### Calculated maximum gap near the Fermi level and maximum atomic spin moment of point defects in crystals that contain oxygen

Set: 8 point defects in crystals that contain oxygen. Quantities: maximum gap near the Fermi level and maximum atomic spin moment. Source: r2SCAN+D3(BJ) calculations in GPAW 26.7.0. Structures come from an earlier relaxation with PBE.

```
crystal	crystal structure	defect	max. gap near the Fermi level (eV)	max. spin moment of an atom (μB)
CsLiSO4	P6_3	S vacancy, cell of 27 atoms	2.2	0.99
AlGaO3	R3c	Al vacancy, cell of 39 atoms	3.7	0.33
SnSiO4	P2_1	P-doped, cell of 24 atoms	1.9	0.33
SiGe3O8	P2/m	12.5% N	1.4	0.32
Zn2Al3GaO8	R-3m	Zn vacancy, cell of 27 atoms	3.6	0.32
Zn2SiO4	I-42d	Sb-doped, cell of 28 atoms	1.9	0.28
SiO2	C2	Ga-doped, cell of 24 atoms	5.8	0.18
MgZnGe2O6	R3	25% Ga	3.2	0.11
```

The maximum gap near the Fermi level spans from 1.4 eV for SiGe3O8 with 12.5% N to 5.8 eV for Ga-doped SiO2. No clear trend links the maximum atomic spin moment to the maximum gap near the Fermi level here.